Volume per atom and density for a set of crystals of space group I4_1/amd

Below you will find 17 crystals of space group I4_1/amd, together with their volume per atom and density. These numbers were calculated using MACE and MACE-MPA-0. The mean atomic mass is included for comparison. It follows from the formula rather than from the calculations.

```json
[
  {"crystal": "TaW", "volume per atom (Å³)": 17.00, "mean atomic mass (u)": 182.39, "density (g/cm³)": 17.82},
  {"crystal": "ScAlN2", "volume per atom (Å³)": 10.05, "mean atomic mass (u)": 24.99, "density (g/cm³)": 4.13},
  {"crystal": "DyVO4", "volume per atom (Å³)": 13.90, "mean atomic mass (u)": 46.24, "density (g/cm³)": 5.52},
  {"crystal": "NbMo", "volume per atom (Å³)": 16.77, "mean atomic mass (u)": 94.43, "density (g/cm³)": 9.35},
  {"crystal": "AlAg", "volume per atom (Å³)": 16.70, "mean atomic mass (u)": 67.43, "density (g/cm³)": 6.70},
  {"crystal": "Si", "volume per atom (Å³)": 15.18, "mean atomic mass (u)": 28.09, "density (g/cm³)": 3.07},
  {"crystal": "LiInO2", "volume per atom (Å³)": 11.35, "mean atomic mass (u)": 38.44, "density (g/cm³)": 5.62},
  {"crystal": "Al2Cu", "volume per atom (Å³)": 15.09, "mean atomic mass (u)": 39.17, "density (g/cm³)": 4.31},
  {"crystal": "ScVO4", "volume per atom (Å³)": 12.25, "mean atomic mass (u)": 26.65, "density (g/cm³)": 3.61},
  {"crystal": "NaGdO2", "volume per atom (Å³)": 14.59, "mean atomic mass (u)": 53.06, "density (g/cm³)": 6.04},
  {"crystal": "Ti2C", "volume per atom (Å³)": 13.32, "mean atomic mass (u)": 35.91, "density (g/cm³)": 4.48},
  {"crystal": "NaTmO2", "volume per atom (Å³)": 13.41, "mean atomic mass (u)": 55.98, "density (g/cm³)": 6.93},
  {"crystal": "TiNb", "volume per atom (Å³)": 17.56, "mean atomic mass (u)": 70.39, "density (g/cm³)": 6.66},
  {"crystal": "CdCu2", "volume per atom (Å³)": 14.96, "mean atomic mass (u)": 79.83, "density (g/cm³)": 8.86},
  {"crystal": "TiSe2", "volume per atom (Å³)": 23.17, "mean atomic mass (u)": 68.60, "density (g/cm³)": 4.92},
  {"crystal": "SrSi2", "volume per atom (Å³)": 22.69, "mean atomic mass (u)": 47.93, "density (g/cm³)": 3.51},
  {"crystal": "Mn3O4", "volume per atom (Å³)": 11.98, "mean atomic mass (u)": 32.69, "density (g/cm³)": 4.53}
]
```

The largest volume per atom in this table is that of TiSe2, 23.17 Å³, while the smallest is that of ScAlN2, 10.05 Å³. In most cases, a crystal whose volume per atom is larger also has a higher mean atomic mass. Not every pair follows this. The mean atomic mass of SrSi2 (47.93 u) is lower than that of CdCu2 (79.83 u), even though SrSi2 has a larger volume per atom, 22.69 Å³ against 14.96 Å³. We see this again for Si and NaTmO2. Here Si has the larger volume per atom, 15.18 Å³ compared with 13.41 Å³ for NaTmO2. Even so, its mean atomic mass is lower, at 28.09 u as opposed to 55.98 u. TaW and NbMo have nearly the same volume per atom (17.00 Å³ and 16.77 Å³), but their mean atomic mass differs clearly: 182.39 u against 94.43 u.